Band gap and maximum atomic spin moment of crystals of four elements

This table reports the band gap and maximum atomic spin moment of 10 crystals of four elements, calculated with mBJ using VASP 6.6.1. For every crystal, the structure entering these calculations had first been relaxed with r2SCAN.

| crystal | structure | band gap (eV) | max. spin moment of an atom (μB) |
|---|---|---|---|
| CsIn2MoF6 | Fm-3m | 1.6 | 2.7 |
| Ba2LaRuO6 | C2/m | 1.6 | 2.1 |
| NaY2FeO6 | R-3 | 1.8 | 2.5 |
| V2WMoO10 | P-4 | 2.1 | 1.0 |
| AlFeBi2O6 | R3 | 2.3 | 4.1 |
| KIn2MoF6 | Fm-3m | 2.3 | 2.7 |
| SrHfFe2O6 | R3 | 2.4 | 4.0 |
| Sr2NiWO6 | Fm-3m | 3.2 | 1.8 |
| Ba2NiWO6 | Fm-3m | 3.5 | 1.8 |
| CdCoC2O6 | R-3 | 4.9 | 2.8 |

At the upper end of the range of maximum atomic spin moment lies AlFeBi2O6 with 4.1 μB, and at the lower end V2WMoO10 with 1.0 μB. No clear relation between the band gap and the maximum atomic spin moment is apparent in this table.

From calculations of this kind alone, it is not clear that all of these crystals can be made, and some exist only on paper.